### Table of effective electron mass, minimum direct gap, effective hole mass and density for crystals that contain oxygen

This table holds calculated values of the effective electron mass, minimum direct gap, effective hole mass and density for 12 crystals that contain oxygen. The calculations were done in VASP at the PBEsol level.

```
crystal             electron mass (mₑ)  minimum direct gap (eV)  hole mass (mₑ)  density (g/cm³)
VAuO3 (R-3)                       2.04                    0.437            1.61              8.3
La4Zr2HfO12 (R-3)                 1.39                    4.060            1.08              7.2
Ba3Nb2PbO9 (P-3m1)                1.27                    2.114            0.58              6.7
SrLa2TiO6 (R32)                   0.97                    2.226            3.76              5.0
MoPbO4 (I4_1/a)                   0.96                    2.678            1.31              6.9
SnSiO3 (R-3)                      0.86                    3.027            0.45              4.8
LaScAl2O6 (Fm-3m)                 0.70                    1.783            0.69              5.5
La2ZnO4 (I4/mmm)                  0.56                    2.480            0.67              7.1
BaSrP4O12 (P2/m)                  0.53                    5.262            2.80              4.4
Zr2HfSnO8 (Amm2)                  0.53                    2.953            1.51              7.5
HfSnO4 (P-42_1m)                  0.39                    2.552            1.69              8.1
Mg2Zn2CdO5 (R3m)                  0.19                    0.593            0.69              4.9
```

SrLa2TiO6 has the largest effective hole mass of the table, 3.76 mₑ. At the other end is SnSiO3, with 0.45 mₑ. Knowing the density of a crystal here tells us little about its effective hole mass. Calculations of this kind do not tell us whether all of these crystals can actually be made. Some of them exist only on paper.